The table lists 8 films that contain sulfur with their ionisation energy and electron affinity. All values were calculated with optB88-vdW in CP2K. The crystal structures had been relaxed beforehand with PBEsol.

```
crystal          crystal structure                    film  ionisation energy (eV)  electron affinity (eV)
Cd3Se2S(10-10)               P-3m1                  13.6 Å                   4.628                    4.60
LiGaS2(010)                 Pna2_1                   7.9 Å                   6.579                    3.75
BaSrS2(110)                      –  8 Å, Ba at the surface                   3.777                    1.86
GaInS3(11-20)                  R3c                   9.5 Å                   6.676                    5.67
Zn5TeSe2S2(100)               Imm2                   4.0 Å                   5.320                    3.55
Hf3S2O4(100)                     –   8 Å, S at the surface                   6.811                    5.20
SrS(110)                         –  8 Å, Sr at the surface                   4.398                    2.26
ZnCd4Se3S2(100)               Imm2                   8.3 Å                   5.922                    4.27
```

Among these crystals, the electron affinity of GaInS3(11-20) is largest, namely 5.67 eV. That of BaSrS2(110) is smallest, namely 1.86 eV. A trend is visible. Crystals with a higher ionisation energy mostly show a larger electron affinity. LiGaS2(010) is an exception. Its ionisation energy is higher than that of Cd3Se2S(10-10) (6.579 eV against 4.628 eV). Yet its electron affinity, 3.75 eV, is smaller than that of Cd3Se2S(10-10), 4.60 eV. Take LiGaS2(010), with an ionisation energy of 6.579 eV, and GaInS3(11-20), with 6.676 eV. The two are close. The electron affinity, at 3.75 eV and 5.67 eV, is not.